The table below lists the band gap, effective hole mass and effective electron mass of 10 crystals that contain aluminium, calculated with LDA in SIESTA. All structures were relaxed with PBE before these calculations were carried out. The mean atomic mass in the table is not a result of the calculations but follows directly from the formula.

| crystal | structure | band gap (eV) | hole mass (mₑ) | mean atomic mass (u) | electron mass (mₑ) |
|---|---|---|---|---|---|
| AlGa7As5P3 | Cm | 0.67 | 0.1 | 61 | 0.05 |
| Al2GaAsP2 | P3m1 | 1.16 | 0.2 | 43 | 0.35 |
| Al2Ga3In3P8 | P3m1 | 0.69 | 0.3 | 53 | 0.12 |
| AlIn2BN4 | Pm | 0.89 | 0.4 | 40 | 0.16 |
| Sc2AlInN4 | Cm | 1.19 | 0.5 | 36 | 0.51 |
| BaZrAl2O6 | P4/mmm | 1.60 | 0.8 | 38 | 0.60 |
| Al4GaInN6 | R3 | 2.62 | 1.1 | 31 | 0.25 |
| YAlGaN3 | Cm | 2.29 | 1.2 | 38 | 0.65 |
| YAlIn2N4 | Cm | 0.69 | 1.9 | 50 | 0.14 |
| Sc3AlO6 | Cm | 3.53 | 2.4 | 26 | 1.57 |

The largest effective electron mass in the table is found for Sc3AlO6 (1.57 mₑ), and the smallest effective electron mass for AlGa7As5P3 (0.05 mₑ). Effective electron mass and band gap follow each other loosely: the crystals with a larger effective electron mass are mostly those with a larger band gap. A counterexample is given by Sc2AlInN4 and Al4GaInN6. Although Sc2AlInN4 has the larger effective electron mass (0.51 mₑ against 0.25 mₑ), a smaller band gap is obtained for it (1.19 eV against 2.62 eV). Of the crystals listed, 5 contain indium. Their mean effective electron mass is 0.24 mₑ, against 0.64 mₑ for the remainder.